# The formation energy, density of states near the Fermi level and mean nearest-neighbour distance of crystals of four elements from calculation

The table lists the formation energy, density of states near the Fermi level and mean nearest-neighbour distance of 8 crystals of four elements. I calculated all values with r2SCAN in GPAW.

| crystal | structure | formation energy (eV/atom) | DOS within 0.2 eV of the Fermi level (states/eV per atom) | mean nearest-neighbour distance (Å) |
|---|---|---|---|---|
| ZrTiTa2Si4 | Pm | −0.660 | 0.45 | 2.51 |
| Ba2TiTaO6 | P4/mmm | −3.287 | 0.24 | 2.17 |
| In3Ag3BiSb | Pm | 0.045 | 0.40 | 2.83 |
| Si2Ge3Sn2C | Pm | 0.241 | 0.02 | 2.23 |
| ZrHfTaSi | Pm | −0.257 | 0.85 | 2.69 |
| Cs2InAuI6 | P4/mmm | −1.114 | 0.10 | 3.17 |
| TaNbWC3 | I4mm | −0.406 | 0.35 | 2.19 |
| Cs2RbAgF6 | Fm-3m | −2.268 | 1.00 | 2.39 |

I see no clear connection between the formation energy and the mean nearest-neighbour distance of these crystals. At the top of the mean nearest-neighbour distance range is Cs2InAuI6 with 3.17 Å, and at the bottom is Ba2TiTaO6 with 2.17 Å.

Calculations of this kind do not show whether all of these crystals can be made, and some of them exist only on paper.